Computed lattice parameter a, bulk modulus and formation energy of crystals of the NiAs type

We compute the lattice parameter a, bulk modulus and formation energy of 12 crystals of the NiAs type with PBE, using VASP, and collect the results in the table. We derive the mean atomic mass from the formula, not from the calculations.

<table>
<tr><th>crystal</th><th>a (Å)</th><th>bulk modulus (GPa)</th><th>formation energy (eV/atom)</th><th>mean atomic mass (u)</th></tr>
<tr><td>WN</td><td>2.85</td><td>381.45</td><td>−0.1846</td><td>98.92</td></tr>
<tr><td>TcN</td><td>2.81</td><td>349.85</td><td>0.0759</td><td>55.50</td></tr>
<tr><td>YTe</td><td>4.24</td><td>59.51</td><td>−1.3343</td><td>108.25</td></tr>
<tr><td>InBi</td><td>4.33</td><td>37.04</td><td>0.0823</td><td>161.90</td></tr>
<tr><td>LaBi</td><td>4.65</td><td>45.22</td><td>−0.9367</td><td>173.94</td></tr>
<tr><td>LaAs</td><td>4.32</td><td>61.32</td><td>−1.3721</td><td>106.92</td></tr>
<tr><td>ScN</td><td>3.13</td><td>187.80</td><td>−1.6622</td><td>29.48</td></tr>
<tr><td>NiGe</td><td>3.65</td><td>136.85</td><td>−0.2752</td><td>65.66</td></tr>
<tr><td>GeTe</td><td>4.19</td><td>46.85</td><td>−0.0221</td><td>100.11</td></tr>
<tr><td>NaBr</td><td>4.14</td><td>18.91</td><td>−1.5904</td><td>51.45</td></tr>
<tr><td>TiAs</td><td>3.66</td><td>115.90</td><td>−0.9111</td><td>61.39</td></tr>
<tr><td>PtBi</td><td>4.43</td><td>106.64</td><td>−0.2716</td><td>202.03</td></tr>
</table>

Crystals with a larger lattice parameter a mostly have a lower bulk modulus. One exception involves PtBi and NaBr. The lattice parameter a of PtBi is larger (4.43 Å against 4.14 Å), but its bulk modulus is higher (106.64 GPa against 18.91 GPa).